### Calculated mean nearest-neighbour distance and density of crystals of space group R3m

The table below lists the mean nearest-neighbour distance and density of 18 crystals of space group R3m, all calculated with MACE-MPA-0 in MACE.

| crystal | mean nearest-neighbour distance (Å) | density (g/cm³) |
|---|---|---|
| MgGa3InCdO8 | 2.04 | 5.84 |
| Ni3Sn2IN | 2.15 | 7.57 |
| Zr6GeSnC6 | 2.20 | 5.46 |
| YSc2AlN4 | 2.22 | 4.72 |
| Na2Li2SeO | 2.33 | 2.46 |
| Co2PtRu2Si10 | 2.37 | 6.07 |
| AlGaAsP | 2.41 | 3.81 |
| Al2Ga2As3P | 2.44 | 4.08 |
| Co2NiPt | 2.50 | 12.32 |
| SiGe5Sn2 | 2.52 | 5.09 |
| Al2SbAs | 2.53 | 3.95 |
| Cu3AgPt | 2.63 | 11.61 |
| NiCu3Ag2Sn2 | 2.65 | 9.11 |
| AlIn3Sb3As | 2.66 | 5.14 |
| AlIn4Sb2As3 | 2.69 | 5.11 |
| InAuTe2 | 2.77 | 6.61 |
| NaGdSeS | 2.87 | 4.82 |
| SnPb4TeSe4 | 3.09 | 7.52 |

The mean nearest-neighbour distance ranges from 2.04 Å for MgGa3InCdO8 up to 3.09 Å for SnPb4TeSe4. In this table, the density and the mean nearest-neighbour distance show no clear relation to each other. A similar density does not guarantee a similar mean nearest-neighbour distance. Ni3Sn2IN has 7.57 g/cm³ and SnPb4TeSe4 has 7.52 g/cm³, but their mean nearest-neighbour distances are 2.15 Å and 3.09 Å.